Data set on crystals that contain phosphorus: transverse speed of sound and volume per atom

This section reports the transverse speed of sound and volume per atom of 8 crystals that contain phosphorus. The values were calculated with VASP, using PBEsol. No calculation is involved in the mean atomic mass, which is determined by the formula.

\begin{tabular}{lrrr}
\hline
crystal & mean atomic mass (u) & transverse speed of sound (km/s) & volume per atom (Å³) \\
\hline
Si3P4 (P-43m) & 29.7 & 4.56 & 18.197 \\
AlGa3P2N2 (P3m1) & 40.8 & 3.67 & 15.471 \\
Al4SbP3 (P-43m) & 40.3 & 3.66 & 22.448 \\
Al6Sb2AsP3 (P3m1) & 47.8 & 3.33 & 23.611 \\
Al2In3P5 (R3m) & 55.3 & 3.05 & 23.343 \\
Ga4In3P7 (R3m) & 60.0 & 3.04 & 22.317 \\
AlIn2AsP2 (P3m1) & 65.6 & 2.73 & 24.522 \\
Rb2Mg2SbP (P4mm) & 62.0 & 2.17 & 29.694 \\
\hline
\end{tabular}

The transverse speeds of sound range from 2.17 km/s for Rb2Mg2SbP to 4.56 km/s for Si3P4. The transverse speeds of sound roughly run against the mean atomic masses, with the lower transverse speeds of sound found mostly among the crystals of higher mean atomic mass. Compare AlGa3P2N2 and Al4SbP3: the mean atomic mass is higher for AlGa3P2N2 (40.8 u against 40.3 u), whereas the transverse speed of sound of AlGa3P2N2 is higher (3.67 km/s against 3.66 km/s). This does not follow the tendency.